## Calculated effective hole mass, band gap and effective electron mass, crystals that contain phosphorus

For 8 crystals that contain phosphorus, the effective hole mass, band gap and effective electron mass were calculated with optB88-vdW using CP2K. The results are tabulated below. Geometry: relaxed with PBEsol prior to the calculations recorded here. The mean atomic mass was added from the formula and did not come from the calculations.

```
crystal,structure,hole mass (mₑ),mean atomic mass (u),band gap (eV),electron mass (mₑ)
Al6P5N,P31m,0.45,27.56,1.7,0.39
Li9P2N,R-3m,0.95,11.53,1.2,0.37
Li3P,P6/mmm,0.67,12.95,1.1,0.36
Li9PN2,R-3m,1.12,10.12,1.2,0.36
Al3AsP2,P3m1,0.32,36.30,1.5,0.33
GaBP2,R3m,0.26,35.62,0.5,0.33
AlGa4As3P2,R3m,0.15,59.26,0.8,0.08
Ga5As4P,R3m,0.09,67.93,0.5,0.04
```

A larger band gap tended to go with a larger effective electron mass in this table. Against this tendency, the effective electron mass of Al3AsP2 (0.33 mₑ) was smaller than that of Li3P (0.36 mₑ), even though Al3AsP2 had the larger band gap (1.5 eV against 1.1 eV). For the 3 crystals that contain gallium, the mean band gap came to 0.6 eV. For the remaining crystals it came to 1.3 eV.